The table lists the density of states near the Fermi level, work function and maximum atomic spin moment of 15 films with (100) faces that contain nickel, calculated with PBEsol in VASP.

```
crystal          crystal structure                   film  DOS within 0.2 eV of the Fermi level (states/eV per atom)  work function (eV)  max. spin moment of an atom (μB)
FeNi(100)                       C2                  8.1 Å                                                      0.921               5.045                             2.787
Ni4Pt(100)                    C2/m                 10.8 Å                                                      1.676               4.939                             0.754
CoNiCu(100)                   I4mm                  3.7 Å                                                      1.287               4.525                             1.848
Ni3Pd(100)                    Pmmn                  6.2 Å                                                      1.988               5.244                             0.778
Fe5Ni2(100)                   C2/m                 12.2 Å                                                      1.085               4.720                             2.618
CrNi3(100)                  I4/mmm                  3.5 Å                                                      1.455               4.901                             2.622
Fe2Co4Ni(100)                 C2/m                 14.9 Å                                                      1.077               4.593                             2.642
FeNi3(100)                    Pmmn                  6.0 Å                                                      1.181               5.147                             2.874
Fe3Ni2(100)                   C2/m                 11.3 Å                                                      1.028               4.782                             2.603
Ni2Pd(100)                    Immm                  6.5 Å                                                      1.805               4.657                             0.809
FeNi2Pd2Pt(100)                 C2                  8.7 Å                                                      1.145               5.227                             3.129
CoNiPt(100)                 P4/nmm                  6.6 Å                                                      1.373               4.764                             1.938
FeCo2Ni(100)                 I-4m2                  3.5 Å                                                      1.315               4.742                             2.915
MnGa2Ni4W(100)                   –  8 Å, W at the surface                                                      0.917               4.806                             3.122
FeCo2Ni2(100)                 C2/m                  7.1 Å                                                      1.199               4.718                             2.663
```

Of the crystals listed, Ni3Pd(100) has the largest work function (5.244 eV) and CoNiCu(100) the smallest (4.525 eV). Sorting by work function does not bring the values of maximum atomic spin moment into any recognizable order. CoNiPt(100) (work function 4.764 eV) and FeCo2Ni(100) (work function 4.742 eV) are nearly equal in work function but not in maximum atomic spin moment, which is 1.938 μB for CoNiPt(100) and 2.915 μB for FeCo2Ni(100). For the 5 members that contain cobalt, the mean work function is 4.668 eV. For all other members it is 4.947 eV.